### Calculated outward shift of the neighbours and maximum shift of a host atom for carbon vacancies

The table lists outward shift of the neighbours and maximum shift of a host atom for 12 carbon vacancies. All values were calculated with PET-OMat-S in UPET.

| crystal | crystal structure | defect | mean outward shift of neighbours (Å) | max. shift of a host atom (Å) |
|---|---|---|---|---|
| TaNbC2 | P2/m | C vacancy (site 3 of 4), cell of 23 atoms | 0.06 | 0.07 |
| TaNb3C3 | R3m | C vacancy (site 1 of 3), +1.5% biaxial strain in the (0001) plane, cell of 27 atoms | 0.05 | 0.08 |
| Zr5Al2C3 | R-3m | C vacancy (site 1 of 2), cell of 29 atoms | 0.07 | 0.08 |
| ZrC | rock salt | C vacancy, cell of 31 atoms | 0.08 | 0.08 |
| Si4SnC5 | I-4m2 | C vacancy (site 3 of 3), cell of 49 atoms | −0.01 | 0.17 |
| SiC4 | R3m | C vacancy (site 4 of 8), cell of 39 atoms | 0.19 | 0.25 |
| SiC7 | P-42m | C vacancy (site 2 of 3), −1% biaxial strain in the (001) plane, cell of 31 atoms | −0.02 | 0.28 |
| SiGe2C3 | Cm | C vacancy (site 1 of 3), cell of 35 atoms | 0.29 | 0.33 |
| TiWSi3C5 | P3m1 | C vacancy (next to 3 Si and 1 W), cell of 39 atoms | −0.13 | 0.37 |
| Si4GeSnC4 | P3m1 | C vacancy (site 3 of 4), cell of 29 atoms | −0.11 | 0.58 |
| Si2Ge3C | Cm | C vacancy (next to 1 Ge and 3 Si), cell of 35 atoms | −0.18 | 1.28 |
| Si5C | P-6m2 | C vacancy, cell of 35 atoms | −0.22 | 1.58 |

The largest maximum shift of a host atom belongs to the C vacancy in Si5C (1.58 Å), and the smallest maximum shift of a host atom to the C vacancy in TaNbC2 (0.07 Å). Sort the rows by maximum shift of a host atom, and the outward shift of the neighbours mostly falls. The C vacancy in SiGe2C3 breaks the tendency. With 0.33 Å, its maximum shift of a host atom is larger than the 0.08 Å of the C vacancy in TaNb3C3. Its outward shift of the neighbours of 0.29 Å is larger than the 0.05 Å of the C vacancy in TaNb3C3. Split the table. The 8 crystals that contain silicon average 0.60 Å in maximum shift of a host atom, the remaining ones 0.08 Å.